Results: mean nearest-neighbour distance, surface energy and work function of films with (10-10) faces

This page collects the mean nearest-neighbour distance, surface energy and work function of 12 films with (10-10) faces, as calculated with PBEsol in GPAW.

| crystal | crystal structure | film | mean nearest-neighbour distance (Å) | surface energy (J/m²) | work function (eV) |
|---|---|---|---|---|---|
| HfGaCo(10-10) | P-62m | 6.0 Å | 2.48 | 2.5 | 3.9 |
| TiTaC2(10-10) | R-3m | 4.5 Å | 2.03 | 4.4 | 4.4 |
| Ti(10-10) | hcp | 10.1 Å | 2.81 | 2.2 | 3.9 |
| Pd(10-10) | P6_3/mmc | 7.1 Å | 2.68 | 1.8 | 5.4 |
| Ru(10-10) | hcp | 9.3 Å | 2.59 | 3.4 | 4.9 |
| YGaPt(10-10) | P-62m | 18.9 Å | 2.72 | 1.7 | 3.4 |
| LuY(10-10) | R-3m | 6.0 Å | 3.24 | 1.2 | 3.0 |
| MoP(10-10) | NiAs type | 5.5 Å | 2.40 | 1.8 | 4.8 |
| Hf2TiN3(10-10) | P-3m1 | 10.8 Å | 2.10 | 3.0 | 4.0 |
| LiYSi(10-10) | P-62m | 12.0 Å | 2.73 | 1.5 | 2.9 |
| PdBi(10-10) | NiAs type | 14.7 Å | 2.80 | 0.8 | 4.2 |
| PtTe2(10-10) | CdI2 type | 10.5 Å | 2.64 | 0.7 | 4.9 |

On the whole, crystals with a larger mean nearest-neighbour distance have a lower surface energy, though the trend is not strict. This does not hold for Ti(10-10) and PtTe2(10-10). The mean nearest-neighbour distance of Ti(10-10) is larger (2.81 Å against 2.64 Å), but its surface energy of 2.2 J/m² is higher than the 0.7 J/m² of PtTe2(10-10). The mean nearest-neighbour distance is largest for LuY(10-10) and smallest for TiTaC2(10-10), at 3.24 Å and 2.03 Å respectively.